The volume per atom, formation energy and maximum atomic spin moment given here for 10 crystals of space group Fm-3m are calculated values, obtained with PBE in VASP 6.6.1. The mean atomic mass listed in the table is obtained from the formula alone.

```
crystal       volume per atom (Å³)  mean atomic mass (u)  formation energy (eV/atom)  max. spin moment of an atom (μB)
Mn3Co20B6                      9.8                  48.6                       -0.17                              3.04
CdCo22B6                      10.0                  50.8                       -0.10                              1.96
Mg3Mn20P6                     12.2                  46.8                       -0.21                              1.89
V2Co21B6                       9.7                  48.4                       -0.25                              1.60
Zr6Al16Fe7                    15.3                  47.2                       -0.45                              1.39
Ta6Fe8Ni8Ge7                  12.9                  86.6                       -0.27                              1.33
Zn7Ni9Sb8                     16.8                  81.7                       -0.19                              0.00
Ti6Co8Ni8Ge7                  12.6                  59.9                       -0.43                              0.00
Ta6Ni16Si7                    12.2                  76.6                       -0.60                              0.00
Sc6Ga16Ni7                    15.4                  61.9                       -0.52                              0.00
```

Crystals that contain nickel, 5 in number, average 0.27 μB in maximum atomic spin moment, while the remaining crystals average 1.98 μB. As a rule, crystals whose maximum atomic spin moment is larger also have a higher formation energy. The tendency is not followed by Zr6Al16Fe7 and Zn7Ni9Sb8. Although the maximum atomic spin moment of Zr6Al16Fe7 is larger (1.39 μB against 0.00 μB), its formation energy is lower than that of Zn7Ni9Sb8 (-0.45 eV/atom against -0.19 eV/atom).